Calculations with PW91 in FLEUR provided the densities of states near the Fermi level of 15 crystals that contain antimony, which are summarized in the table below. These calculations start from structures that had previously been relaxed with PBEsol. Note on the table: the mean atomic mass follows from the formula and is not an output of the calculations.

```
crystal     structure  mean atomic mass (u)  DOS within 0.2 eV of the Fermi level (states/eV per atom)
AlBSb2           P3m1                 70.33                                                      0.099
MnAuSb         P4/nmm                124.56                                                      0.524
In3Au2Sb          R3m                143.36                                                      0.371
MgSb2          I4/mcm                 89.27                                                      0.445
PdSb        NiAs type                114.09                                                      0.458
Ag3Sb            Pmmn                111.34                                                      0.223
La2ZnNiSb4      P-4m2                111.12                                                      0.324
CuPd2Sb         P-6m2                 99.54                                                      0.464
VSb2           I4/mcm                 98.15                                                      0.820
Sc2AlSb3        P-6m2                 80.36                                                      0.316
Cu3AuSb4         P2/m                109.33                                                      0.416
CuAuSb         P4/nmm                127.43                                                      0.329
Ni6SbSe2         I4mm                 70.21                                                      0.807
In3Sb2P          P3m1                103.16                                                      0.054
AgSbS2           Pmmm                 73.44                                                      0.521
```

Among these crystals, VSb2 has the highest density of states near the Fermi level (0.820 states/eV per atom), while In3Sb2P has the lowest (0.054 states/eV per atom). No clear connection between the mean atomic mass and the density of states near the Fermi level can be seen in these data. The mean atomic mass is almost equal for AlBSb2 (70.33 u) and Ni6SbSe2 (70.21 u), whereas the density of states near the Fermi level is 0.099 states/eV per atom for the former and 0.807 states/eV per atom for the latter.